This table gives calculated density, minimum optical phonon frequency, bulk modulus and mean nearest-neighbour distance for 8 crystals of space group Pm. The method is PET-OMat-S, and the program is UPET 0.3.1.

```
crystal,density (g/cm³),min. optical phonon at Γ (cm⁻¹),bulk modulus (GPa),mean nearest-neighbour distance (Å)
NiPd2RuSi4,7.2,112.3,163.90,2.39
Fe4CoNi,8.2,106.0,171.06,2.44
Nb3Ni3Si2GeSn,7.4,77.3,149.26,2.40
CoNiRu6Si4,9.1,118.7,232.97,2.42
ZrNb3Si4,6.2,154.2,173.23,2.54
CdCu3O4,6.1,46.5,95.95,1.97
TiPt7Si5Ge3,11.5,29.9,147.06,2.48
Ti3TaSi3Ge,6.5,122.3,153.87,2.51
```

The minimum optical phonon frequency ranges from 29.9 cm⁻¹ for TiPt7Si5Ge3 to 154.2 cm⁻¹ for ZrNb3Si4. As a rule, though not without exceptions, a higher bulk modulus goes with a higher minimum optical phonon frequency in this table. Compare Fe4CoNi with Ti3TaSi3Ge: a higher bulk modulus for Fe4CoNi (171.06 GPa against 153.87 GPa) comes with a lower minimum optical phonon frequency (106.0 cm⁻¹ against 122.3 cm⁻¹). Some of the crystals listed exist only on paper. The calculations do not tell which of them can be made.